VASP was used with r2SCAN+D3(BJ) to calculate the electron affinity and mean nearest-neighbour distance of 10 sheets that contain selenium. The table gives the results.

| crystal | form | electron affinity (eV) | mean nearest-neighbour distance (Å) |
|---|---|---|---|
| TeSeO6 | single layer | 6.38 | 1.83 |
| Ga2In4TeSe5 | single layer | 4.22 | 2.58 |
| Hf3Te2Se2S2 | 2 layers | 4.94 | 2.63 |
| AlIn2Se3 | single layer | 3.79 | 2.49 |
| Sn2Se3S | single layer | 5.20 | 2.64 |
| MoSeS | 2 layers | 4.11 | 2.44 |
| Hf3SeS5 | 2 layers | 5.08 | 2.55 |
| Hf2TiSe6 | 2 layers | 5.36 | 2.61 |
| ZrSn3Se8 | 2 layers | 5.80 | 2.70 |
| ZrHf4Se10 | single layer | 5.00 | 2.67 |

ZrSn3Se8 has the largest mean nearest-neighbour distance in the table, at 2.70 Å. TeSeO6 has the smallest, at 1.83 Å. Knowing the electron affinity of a crystal in this table says little about its mean nearest-neighbour distance.